Table of formation energy, density and volume per atom for crystals of space group Cm

In the table, 7 crystals of space group Cm are given with their formation energy, density and volume per atom, which were obtained from PET-OMat-S calculations in UPET. Unlike the other columns, the mean atomic mass follows directly from the formula.

| crystal | mean atomic mass (u) | formation energy (eV/atom) | density (g/cm³) | volume per atom (Å³) |
|---|---|---|---|---|
| Ge3Sn | 84.1 | 0.03 | 5.18 | 26.96 |
| NbSiSnC | 62.9 | 0.40 | 6.29 | 16.61 |
| TaAl6Cu2Mo2 | 60.2 | −0.15 | 6.67 | 14.98 |
| TiMoSnTe6 | 114.2 | −0.31 | 6.74 | 28.17 |
| ZnPb4Te3S2 | 134.1 | −0.40 | 6.79 | 32.81 |
| TaNb5C5 | 64.1 | −0.61 | 8.60 | 12.38 |
| Ta3Si5Ge | 84.0 | −0.35 | 9.27 | 15.04 |

Among the listed crystals, the volume per atom is largest for ZnPb4Te3S2, at 32.81 Å³, and smallest for TaNb5C5, at 12.38 Å³. In general, the mean atomic mass is higher where the volume per atom is larger. This does not hold for every pair. NbSiSnC has a larger volume per atom than TaNb5C5 (16.61 Å³ against 12.38 Å³), but a lower mean atomic mass (62.9 u against 64.1 u).